### Crystals that contain silicon and their mean nearest-neighbour distance, density of states at the Fermi level and density of states near the Fermi level

The table contains 16 crystals that contain silicon. For each crystal it shows the mean nearest-neighbour distance, density of states at the Fermi level and density of states near the Fermi level, calculated with r2SCAN in the unnamed plane-wave code.

```
crystal            mean nearest-neighbour distance (Å)  DOS at the Fermi level (states/eV per atom)  DOS within 0.2 eV of the Fermi level (states/eV per atom)
NbSiSnC (P3m1)                                   2.195                                        0.963                                                        0.7
RuSi2 (fluorite)                                 2.440                                        0.776                                                        0.7
Cr3Si (Pm-3n)                                    2.306                                        0.651                                                        0.6
ZrTaSi2 (R-3m)                                   2.606                                        0.562                                                        0.5
NbSiC2 (R3m)                                     1.960                                        0.467                                                        0.4
VSiGe (I4mm)                                     2.583                                        0.392                                                        0.4
SiGe (NiAs type)                                 2.613                                        0.331                                                        0.3
YAl2Si2 (P-3m1)                                  2.591                                        0.307                                                        0.3
FeCuSi4 (R-3m)                                   2.288                                        0.272                                                        0.3
TaSiGe (I4mm)                                    2.717                                        0.260                                                        0.3
Co2NiSi6 (I4/mmm)                                2.293                                        0.221                                                        0.2
TiSi (rock salt)                                 2.544                                        0.219                                                        0.2
PtSi (Pnma)                                      2.417                                        0.217                                                        0.2
WSiGe (I4mm)                                     2.620                                        0.077                                                        0.1
MoSiGe (I4mm)                                    2.615                                        0.075                                                        0.1
Si3C (P-4m2)                                     2.061                                        0.064                                                        0.1
```

Crystals with a higher density of states near the Fermi level mostly have a higher density of states at the Fermi level as well. This is a tendency, not a strict rule. Among these crystals, the density of states at the Fermi level ranges from 0.064 states/eV per atom for Si3C to 0.963 states/eV per atom for NbSiSnC.